**Density of states near the Fermi level, formation energy, mean nearest-neighbour distance and band gap of crystals that contain tellurium**

This entry gives density of states near the Fermi level, formation energy, mean nearest-neighbour distance and band gap for 8 crystals that contain tellurium. The values come from r2SCAN calculations in VASP.

```
crystal,structure,DOS within 0.2 eV of the Fermi level (states/eV per atom),formation energy (eV/atom),mean nearest-neighbour distance (Å),band gap (eV)
Ba2CuTeSe6,I4/m,0.2,-0.9563,2.716,0.00
Y2SbTe2S,P-3m1,0.5,-1.1791,2.986,0.00
CsAsTe2,P4/mbm,0.7,-0.3360,3.042,0.00
Cu2GeTe3,Imm2,0.2,-0.1273,2.567,0.00
BePbTeC,I2_12_12_1,0.4,0.5441,2.131,0.00
ZrPdTe2S2,P2/m,0.2,-0.7254,2.605,0.00
Cd4Te3Se,P4/mmm,0.3,-0.4368,2.918,0.00
PdTe,wurtzite,0.8,-0.1567,2.594,0.00
```

There is a tendency here. Crystals with a larger mean nearest-neighbour distance usually have a lower formation energy. Compare CsAsTe2 with Ba2CuTeSe6. CsAsTe2 has the larger mean nearest-neighbour distance (3.042 Å against 2.716 Å), but its formation energy is higher (-0.3360 eV/atom against -0.9563 eV/atom). The formation energy of BePbTeC is 0.5441 eV/atom, the highest here. The formation energy of Y2SbTe2S is -1.1791 eV/atom, the lowest here.